Calculated values: volume per atom, density and formation energy of crystals that contain hafnium

This table covers 13 crystals that contain hafnium. Their volume per atom, density and formation energy were obtained from calculations with MACE-MPA-0+D3(BJ) in MACE.

| crystal | volume per atom (Å³) | density (g/cm³) | formation energy (eV/atom) |
|---|---|---|---|
| Hf3SnO8 (P3m1) | 30.164 | 3.588 | -2.89 |
| HfSi2O6 (C2) | 15.399 | 3.962 | -3.14 |
| HfSi4GeN8 (Pm) | 11.648 | 4.842 | -1.06 |
| HfGe3O8 (Cm) | 11.880 | 6.108 | -2.20 |
| ZrHfSi2O8 (Cmm2) | 10.113 | 6.211 | -3.14 |
| HfSn3O8 (Cm) | 14.342 | 6.393 | -2.24 |
| BaSrZrHfO6 (P4/nmm) | 14.570 | 6.732 | -3.53 |
| Hf3TiSe8 (P-4m2) | 22.334 | 7.529 | -0.98 |
| Ba4ZrHf3O12 (Im-3m) | 14.769 | 7.690 | -3.58 |
| NaLaHf2O6 (I-42m) | 13.242 | 7.710 | -3.50 |
| HfSn3O8 (I-42m) | 11.497 | 7.975 | -2.28 |
| HfSnO4 (Cmmm) | 12.508 | 7.992 | -2.83 |
| ZrHfPb2O6 (I4mm) | 14.611 | 8.866 | -2.71 |

Of all entries, the highest formation energy belongs to Hf3TiSe8 (-0.98 eV/atom) and the lowest formation energy to Ba4ZrHf3O12 (-3.58 eV/atom). Across the table, the formation energy and the volume per atom vary without a recognizable connection.